# Notes on crystals that contain zinc: band gap and volume per atom

We look at 11 crystals that contain zinc in this table. The band gap and volume per atom were calculated with vdW-DF-cx, using SIESTA 5.4.2. No calculation is behind the mean atomic mass. You can read it off the formula.

```
crystal     structure  band gap (eV)  mean atomic mass (u)  volume per atom (Å³)
MgZnTe2           R3m            1.4                  86.2                31.920
Zn3Hg5Se7S        R3m            0.0                 111.5                27.137
Zn3Cd5Se7S        R3m            0.6                  83.9                26.474
ZnCdSeS          P3m1            0.8                  72.2                23.565
ZnAg2SnS4         I-4            0.4                  66.0                22.793
CdZnS2           P3m1            1.5                  60.5                22.509
Zn5TeSeS3      C222_1            1.4                  63.0                22.282
ZnCuAgSnS4        I-4            0.0                  60.5                21.549
MnZnO2          P-6m2            0.0                  38.1                11.972
ZnCoO2          P-6m2            0.0                  39.1                11.095
Mg3ZnO4         Pm-3m            2.3                  25.3                 9.714
```

In this table, the band gap and the mean atomic mass show no clear relation.